Calculations with LDA+U in the unnamed code gave band gap, net spin moment per atom and density for 6 crystals that contain oxygen. The table collects the results. No calculation enters the mean atomic mass. It is fixed by the composition.

| crystal | structure | band gap (eV) | net moment per atom (μB) | density (g/cm³) | mean atomic mass (u) |
|---|---|---|---|---|---|
| Al2CoO4 | spinel | 3.635 | 0.429 | 4.532 | 25.3 |
| V2CoO4 | spinel | 0.000 | 1.000 | 5.191 | 32.1 |
| Fe2CoO4 | spinel | 0.804 | 1.857 | 5.261 | 33.5 |
| CoNi2O4 | spinel | 0.000 | 0.714 | 5.958 | 34.3 |
| NiO | R-3m | 2.660 | 0.000 | 7.130 | 37.3 |
| Ga2CoO4 | spinel | 2.486 | 0.429 | 6.160 | 37.5 |

Of the crystals in the table, Fe2CoO4 has the largest net spin moment per atom, at 1.857 μB. The smallest net spin moment per atom belongs to NiO, at 0.000 μB. Crystals with a larger band gap mostly have a smaller net spin moment per atom. The rule has exceptions. Compare Fe2CoO4 with CoNi2O4. The band gap of Fe2CoO4 is larger: 0.804 eV against 0.000 eV. The net spin moment per atom of Fe2CoO4 is larger: 1.857 μB against 0.714 μB.